Films that contain hafnium: work function and mean nearest-neighbour distance

The values in the table are computed ones: the work function and mean nearest-neighbour distance of 6 films that contain hafnium, from PBE runs in CP2K.

| crystal | crystal structure | film | work function (eV) | mean nearest-neighbour distance (Å) |
|---|---|---|---|---|
| Hf2Ge(101) | – | 8 Å, Hf at the surface | 3.582 | 2.753 |
| HfC(001) | rock salt | 20.7 Å | 4.224 | 2.274 |
| HfCo2Sn(110) | – | 9 Å, Sn at the surface | 4.424 | 2.614 |
| ZrHfS2O2(010) | – | 7 Å, S at the surface | 4.505 | 2.182 |
| Zr3Hf2Si10(001) | – | 9 Å, Hf at the surface | 4.508 | 2.541 |
| HfSnSe4(001) | I4_1/a | 3.4 Å | 6.043 | 2.618 |

The work function does not follow the mean nearest-neighbour distance in any clear way across these crystals. HfSnSe4(001) has the largest work function in the table, at 6.043 eV, and Hf2Ge(101) has the smallest work function, at 3.582 eV. HfCo2Sn(110) and HfSnSe4(001) have almost the same mean nearest-neighbour distance, 2.614 Å and 2.618 Å, but their work function differs clearly, 4.424 eV against 6.043 eV.